For 8 crystals of space group I-4 that contain nitrogen, the following table gives the elastic constant C13, density and lattice parameter c. All values were calculated with PET-OMat-S+D3(BJ), using UPET.

| crystal | C13 (GPa) | density (g/cm³) | c (Å) |
|---|---|---|---|
| YGa2InN4 | 121.2 | 5.9 | 9.3633 |
| Mg2SiSnN4 | 126.4 | 4.3 | 8.8419 |
| YScGa2N4 | 127.6 | 5.0 | 9.3225 |
| YAlGa2N4 | 134.6 | 5.1 | 9.1452 |
| Si5CN8 | 177.7 | 3.5 | 6.1351 |
| ZrSi5N8 | 180.3 | 3.9 | 6.6255 |
| HfSi5N8 | 181.9 | 4.9 | 6.6124 |
| TiSi5N8 | 186.5 | 3.5 | 6.5639 |

No crystal in the table exceeds TiSi5N8 in elastic constant C13, which reaches 186.5 GPa there, and none falls below YGa2InN4, at 121.2 GPa. By and large, the elastic constant C13 falls as the lattice parameter c rises in this table, so that a larger lattice parameter c usually means a lower elastic constant C13.

Not every pair fits, however. For HfSi5N8 and Si5CN8 the lattice parameter c is 6.6124 Å and 6.1351 Å, and the elastic constant C13 is 181.9 GPa and 177.7 GPa, so the larger lattice parameter c here goes with the higher elastic constant C13. Averaged over the 5 crystals that contain silicon, the elastic constant C13 is 170.6 GPa. Over the remaining crystals it is 127.8 GPa. The series TiSi5N8 186.5 GPa, ZrSi5N8 180.3 GPa, HfSi5N8 181.9 GPa differs in a single element, taken from further down the same group each time, yet the elastic constant C13 does not follow a steady trend along it.